## Table of density of states near the Fermi level, Fermi velocity, mean nearest-neighbour distance and formation energy for crystals that contain silver

We calculate the density of states near the Fermi level, Fermi velocity, mean nearest-neighbour distance and formation energy of 10 crystals that contain silver with PBEsol, using VASP 6.6.1, and collect the results in the table below.

```
crystal           DOS within 0.2 eV of the Fermi level (states/eV per atom)  mean Fermi velocity (×10⁵ m/s)  mean nearest-neighbour distance (Å)  formation energy (eV/atom)
Ag2Au (I4/mmm)                                                        0.264                           12.25                                2.806                       -0.01
CuAg (R-3m)                                                           0.283                           12.25                                2.687                        0.12
Cu2AgPt (C2/m)                                                        0.368                            7.05                                2.619                        0.01
InCd2Ag (F-43m)                                                       0.370                           12.79                                3.001                        0.08
ScAlCdAg (F-43m)                                                      0.379                            6.38                                2.877                       -0.25
ScGaAgPt (F-43m)                                                      0.388                            6.12                                2.762                       -0.59
GaCuAgPt (Pmmm)                                                       0.396                            6.76                                2.647                       -0.23
AgIrWMo (Pmm2)                                                        0.685                            3.92                                2.748                        0.16
TiCuAg (P3m1)                                                         0.831                            3.37                                2.681                        0.10
CoCuAg2 (P4/mmm)                                                      0.874                            3.21                                2.689                        0.30
```

Of all entries, InCd2Ag shows the highest Fermi velocity (12.79 ×10⁵ m/s) and CoCuAg2 the lowest (3.21 ×10⁵ m/s). The density of states near the Fermi level and the Fermi velocity mostly move in opposite directions: where the density of states near the Fermi level is higher, the Fermi velocity is usually lower. Compare InCd2Ag and Ag2Au: the density of states near the Fermi level is 0.370 states/eV per atom for InCd2Ag and 0.264 states/eV per atom for Ag2Au, while the Fermi velocity is 12.79 ×10⁵ m/s and 12.25 ×10⁵ m/s. So InCd2Ag has the higher density of states near the Fermi level but a higher Fermi velocity. A similar density of states near the Fermi level does not guarantee a similar Fermi velocity: Cu2AgPt and InCd2Ag have 0.368 states/eV per atom and 0.370 states/eV per atom, but 7.05 ×10⁵ m/s and 12.79 ×10⁵ m/s.